Density, density of states near the Fermi level, volume per atom and formation energy computed for crystals that contain hafnium

For 11 crystals that contain hafnium, density, density of states near the Fermi level, volume per atom and formation energy were calculated with PBEsol using VASP and are tabulated below.

| crystal | structure | density (g/cm³) | DOS within 0.2 eV of the Fermi level (states/eV per atom) | volume per atom (Å³) | formation energy (eV/atom) |
|---|---|---|---|---|---|
| CaLa2HfZn4 | R-3m | 6.96 | 0.96 | 22.610 | -0.16 |
| Hf4Zn3 | P6/mmm | 12.19 | 0.92 | 17.711 | -0.19 |
| HfNbSi2 | P4/mmm | 7.76 | 0.62 | 17.523 | -0.41 |
| HfPt2 | I4/mmm | 18.76 | 0.58 | 16.777 | -1.04 |
| HfNbPb2O6 | P4mm | 9.53 | 0.45 | 13.621 | -2.34 |
| Zr2HfNbN4 | P-6m2 | 9.36 | 0.36 | 11.309 | -1.77 |
| ZrHf2Ti2N5 | Imm2 | 9.54 | 0.35 | 10.687 | -1.94 |
| Zr2HfNb2N5 | I4mm | 9.16 | 0.34 | 11.179 | -1.67 |
| HfTaWC3 | I4mm | 14.51 | 0.33 | 11.047 | -0.52 |
| HfSi2 | Fddd | 8.26 | 0.31 | 15.732 | -0.62 |
| ZrHf4CN4 | R3m | 12.49 | 0.29 | 11.607 | -1.81 |

A higher density of states near the Fermi level tends to go with a larger volume per atom, with some exceptions. Compared with ZrHf4CN4, ZrHf2Ti2N5 has the higher density of states near the Fermi level (0.35 states/eV per atom against 0.29 states/eV per atom), yet its volume per atom of 10.687 Å³ is smaller than the 11.607 Å³ of ZrHf4CN4. For the 4 crystals that contain zirconium, the volume per atom averages 11.195 Å³. The remaining crystals average 16.432 Å³. CaLa2HfZn4 has the largest volume per atom (22.610 Å³), ZrHf2Ti2N5 the smallest volume per atom (10.687 Å³).